Listed are 11 crystals that contain indium and their minimum direct gaps. The calculations used mBJ and were carried out in VASP 6.6.1. The structures were relaxed with a different method, PBE, before these calculations. The mean atomic mass comes from the formula alone, not from the calculations.

```
crystal            minimum direct gap (eV)  mean atomic mass (u)
Ga3InO6 (Cm)                           3.4                    42
LiInPt2F8 (I422)                       2.4                    55
AlIn3P4 (Amm2)                         1.8                    62
YAlIn2N4 (P3m1)                        1.7                    50
AlGaIn2N4 (I-42m)                      1.7                    48
Sr2NbInN4 (C2/m)                       1.5                    55
GaIn5P6 (Pm)                           1.4                    69
In3BN4 (Pm)                            1.0                    51
InPb2BiO6 (Fm-3m)                      0.9                    83
InCo3SnS2 (R-3m)                       0.6                    68
GaIn3As4 (Pm)                          0.4                    89
```

Where the mean atomic mass is higher, the minimum direct gap is mostly smaller. Compare AlIn3P4 with In3BN4. With 62 u against 51 u, AlIn3P4 has the higher mean atomic mass. Its minimum direct gap, however, is larger, at 1.8 eV against 1.0 eV. At one end of the minimum direct gap column stands Ga3InO6 with 3.4 eV. At the other end stands GaIn3As4 with 0.4 eV.